## Crystals of space group P2_12_12_1: lattice parameter a, minimum optical phonon frequency and band gap

Computed with PBEsol (unnamed code): lattice parameter a, minimum optical phonon frequency and band gap for 6 crystals of space group P2_12_12_1.

```
crystal   a (Å)  min. optical phonon at Γ (cm⁻¹)  band gap (eV)
SeO2     4.2926                               52           3.24
Ba3B2P4  4.6915                               11           1.52
Na2GeO2  4.9825                               65           2.65
Li2PbO2  5.2679                               37           1.94
Rb2PbO2  5.7921                               26           2.40
Na2PbO2  5.0302                               38           2.20
```

The minimum optical phonon frequency ranges from 11 cm⁻¹ for Ba3B2P4 to 65 cm⁻¹ for Na2GeO2. A higher minimum optical phonon frequency usually goes with a larger band gap. One exception is Na2GeO2. Its minimum optical phonon frequency is higher than that of SeO2 (65 cm⁻¹ vs 52 cm⁻¹), but its band gap is smaller (2.65 eV vs 3.24 eV).